### Crystals of space group Im-3m: formation energy, density and lattice parameter a

We calculated the formation energy, density and lattice parameter a of 8 crystals of space group Im-3m with HSE06. The calculations used the unnamed code. The table gives the results.

| crystal | formation energy (eV/atom) | density (g/cm³) | a (Å) |
|---|---|---|---|
| InNi4Ge3 | -0.072 | 8.9 | 5.951 |
| GaNi4Ge3 | -0.178 | 8.8 | 5.818 |
| AlNi4Ge3 | -0.253 | 8.2 | 5.796 |
| TiNi4Ge3 | -0.275 | 8.3 | 5.840 |
| HfV3Co4 | -0.322 | 8.8 | 5.990 |
| Hf3VCo4 | -0.489 | 11.0 | 6.280 |
| LaLu3Al4O12 | -3.281 | 8.0 | 7.372 |
| La3LuAl4O12 | -3.383 | 7.0 | 7.493 |

For lattice parameter a, La3LuAl4O12 stands at the top with 7.493 Å. AlNi4Ge3 stands at the bottom with 5.796 Å. In most cases, a larger lattice parameter a goes with a lower formation energy. InNi4Ge3 and AlNi4Ge3 go against this trend. The lattice parameter a of InNi4Ge3 is larger (5.951 Å against 5.796 Å). Yet its formation energy is higher: -0.072 eV/atom against -0.253 eV/atom.